**Calculated distance to the site's neighbours and maximum gap near the Fermi level for gallium-doped crystals**

For 11 gallium-doped crystals the calculated distance to the site's neighbours and maximum gap near the Fermi level are given below. The calculations used PBEsol and were run in VASP.

```
crystal    crystal structure                                                              defect  mean distance to neighbours (Å)  max. gap near the Fermi level (eV)
ZnTe                wurtzite                                          Ga-doped, cell of 36 atoms                             2.72                                 0.8
Si7Ge                    R3m                                          Ga-doped, cell of 32 atoms                             2.38                                 0.3
MnCO3                   R-3c                                          Ga-doped, cell of 40 atoms                             2.22                                 0.8
Mg2ZnO3                P-3m1                                          Ga-doped, cell of 24 atoms                             2.14                                 2.6
Mg2SiSnO6                 R3                                          Ga-doped, cell of 40 atoms                             2.00                                 3.4
SnSiO4               P-42_1m                                          Ga-doped, cell of 24 atoms                             1.98                                 2.4
SiGe2SnO8               C2/m                                          Ga-doped, cell of 48 atoms                             1.97                                 2.0
SiGe5N8                F-43m                                          Ga-doped, cell of 28 atoms                             1.92                                 2.0
MgZn3O4                 P3m1  Ga-doped, −2% biaxial strain in the (0001) plane, cell of 32 atoms                             1.89                                 1.0
Si2GeN4                   Pm                                          Ga-doped, cell of 28 atoms                             1.87                                 3.6
GeC3O8                    C2                                          Ga-doped, cell of 24 atoms                             1.82                                 4.2
```

Crystals with a larger maximum gap near the Fermi level tend to have a smaller distance to the site's neighbours, though not in every case. Compare Ga-doped Mg2ZnO3 and Ga-doped MgZn3O4: maximum gap near the Fermi level 2.6 eV and 1.0 eV, distance to the site's neighbours 2.14 Å and 1.89 Å. Here the crystal with the larger maximum gap near the Fermi level has the larger distance to the site's neighbours, against the trend. The largest maximum gap near the Fermi level in the table belongs to Ga-doped GeC3O8 (4.2 eV), the smallest to Ga-doped Si7Ge (0.3 eV).